## Maximum atomic spin moment and maximum gap near the Fermi level of point defects in crystals that contain sodium

Using VASP with rSCAN, the maximum atomic spin moment and maximum gap near the Fermi level were calculated for 6 point defects in crystals that contain sodium, and the results are collected in the table below. For the relaxation of the crystal structures, r2SCAN was used, a different method from the one behind these values.

| crystal | crystal structure | defect | max. spin moment of an atom (μB) | max. gap near the Fermi level (eV) |
|---|---|---|---|---|
| NaHO | P2_1/m | H vacancy, cell of 23 atoms | 0.72 | 2.3 |
| Na2PdC2 | P-3m1 | Rh-doped, cell of 30 atoms | 0.67 | 0.3 |
| Na3LiAl4O8 | C2 | Al vacancy (site 1 of 3), cell of 31 atoms | 0.62 | 3.6 |
| Na3CaYSe4 | P-43m | Ca-on-Y antisite, cell of 36 atoms | 0.09 | 3.0 |
| KNa4Cl5 | R-3m | Cl vacancy (site 1 of 3), cell of 29 atoms | 0.02 | 4.1 |
| Na3BrCl2 | I4/mmm | Cl vacancy, cell of 29 atoms | 0.02 | 3.9 |

The Cl vacancy in KNa4Cl5 has the largest maximum gap near the Fermi level in the table (4.1 eV), while the smallest maximum gap near the Fermi level belongs to Rh-doped Na2PdC2 (0.3 eV). When the crystals are compared, those with a larger maximum atomic spin moment usually show a smaller maximum gap near the Fermi level, though there may be exceptions. The H vacancy in NaHO and Rh-doped Na2PdC2 go against this tendency. The H vacancy in NaHO has the larger maximum atomic spin moment of the two (0.72 μB against 0.67 μB), but its maximum gap near the Fermi level (2.3 eV) is larger than that of Rh-doped Na2PdC2 (0.3 eV).